For 16 point defects in crystals that contain niobium, the maximum gap near the Fermi level and distance to the site's neighbours given here were obtained from calculations with PBEsol, performed in VASP 6.6.1.

```json
[
  {"crystal": "TaNbO5", "crystal structure": "Immm", "defect": "W-doped, cell of 28 atoms", "max. gap near the Fermi level (eV)": 1.72, "mean distance to neighbours (Å)": 1.94},
  {"crystal": "Li2NbAsO6", "crystal structure": "R3", "defect": "Mo-doped, cell of 40 atoms", "max. gap near the Fermi level (eV)": 2.19, "mean distance to neighbours (Å)": 1.96},
  {"crystal": "Ba4Nb2O9", "crystal structure": "P6_3/m", "defect": "Zr-doped, cell of 30 atoms", "max. gap near the Fermi level (eV)": 3.69, "mean distance to neighbours (Å)": 1.99},
  {"crystal": "Li2TaNbO6", "crystal structure": "R-3", "defect": "Hf-doped, cell of 40 atoms", "max. gap near the Fermi level (eV)": 2.81, "mean distance to neighbours (Å)": 2.05},
  {"crystal": "NbAlO4", "crystal structure": "C2/m", "defect": "25% Sn", "max. gap near the Fermi level (eV)": 3.38, "mean distance to neighbours (Å)": 2.06},
  {"crystal": "LiNbO3", "crystal structure": "R3c", "defect": "12.5% Ru", "max. gap near the Fermi level (eV)": 1.55, "mean distance to neighbours (Å)": 2.08},
  {"crystal": "Li2NbBiO6", "crystal structure": "R3", "defect": "Sn-doped, cell of 40 atoms", "max. gap near the Fermi level (eV)": 1.64, "mean distance to neighbours (Å)": 2.09},
  {"crystal": "NbNO", "crystal structure": "P2_1/c", "defect": "25% C", "max. gap near the Fermi level (eV)": 0.76, "mean distance to neighbours (Å)": 2.15},
  {"crystal": "LiNbO2", "crystal structure": "P6_3/mmc", "defect": "Zr-doped, cell of 32 atoms", "max. gap near the Fermi level (eV)": 1.44, "mean distance to neighbours (Å)": 2.17},
  {"crystal": "NbZn2BiN4", "crystal structure": "Pm", "defect": "Sn-doped, −0.75% biaxial strain in the (010) plane, cell of 32 atoms", "max. gap near the Fermi level (eV)": 0.71, "mean distance to neighbours (Å)": 2.20},
  {"crystal": "NbBiO4", "crystal structure": "Pnna", "defect": "Pb-doped, cell of 48 atoms", "max. gap near the Fermi level (eV)": 2.68, "mean distance to neighbours (Å)": 2.29},
  {"crystal": "TaNbAl2O8", "crystal structure": "Cm", "defect": "6.25% P", "max. gap near the Fermi level (eV)": 1.53, "mean distance to neighbours (Å)": 2.35},
  {"crystal": "LaNbO4", "crystal structure": "I4_1/a", "defect": "25% Ce", "max. gap near the Fermi level (eV)": 3.79, "mean distance to neighbours (Å)": 2.45},
  {"crystal": "NbFeSb", "crystal structure": "half-Heusler", "defect": "Pb-doped, cell of 24 atoms", "max. gap near the Fermi level (eV)": 0.49, "mean distance to neighbours (Å)": 2.61},
  {"crystal": "NaLaScNbO6", "crystal structure": "C2/m", "defect": "Ba-doped, cell of 40 atoms", "max. gap near the Fermi level (eV)": 3.07, "mean distance to neighbours (Å)": 2.73},
  {"crystal": "Ba3SrNb2O9", "crystal structure": "P-3m1", "defect": "Ca-doped, cell of 30 atoms", "max. gap near the Fermi level (eV)": 2.89, "mean distance to neighbours (Å)": 2.88}
]
```

Of all the entries, Ca-doped Ba3SrNb2O9 shows the largest distance to the site's neighbours (2.88 Å), while W-doped TaNbO5 shows the smallest distance to the site's neighbours (1.94 Å). The maximum gap near the Fermi level does not follow the distance to the site's neighbours in any recognizable way across the crystals listed.